Each of the 8 films that contain bismuth in the table was calculated with PBE in GPAW, and the columns give the resulting ionisation energy and surface energy.

\begin{tabular}{lrrrr}
\hline
crystal & crystal structure & film & ionisation energy (eV) & surface energy (J/m²) \\
\hline
AgBiS2(11-20) & R-3m & 4.0 Å & 4.819 & 0.18 \\
Al4Bi2SbP(11-20) & P3m1 & 10.8 Å & 4.611 & 0.30 \\
MgSnBi2(11-20) & R3m & 9.7 Å & 4.399 & 0.29 \\
BiSb(11-20) & R3m & 4.5 Å & 4.359 & 0.22 \\
GaBi(110) & zinc blende & 9.1 Å & 4.084 & 0.32 \\
LuYBiAs(11-20) & R3m & 6.3 Å & 3.924 & 1.12 \\
BaCd2BiSb(11-20) & P3m1 & 9.9 Å & 3.717 & 0.35 \\
Ba3SrBi2(100) & Immm & 10.6 Å & 2.422 & 0.33 \\
\hline
\end{tabular}

Most crystals with a higher ionisation energy show a lower surface energy, although the pattern is not strict. Al4Bi2SbP(11-20) has a higher ionisation energy than BiSb(11-20) (4.611 eV against 4.359 eV), yet its surface energy is higher: 0.30 J/m² against 0.22 J/m².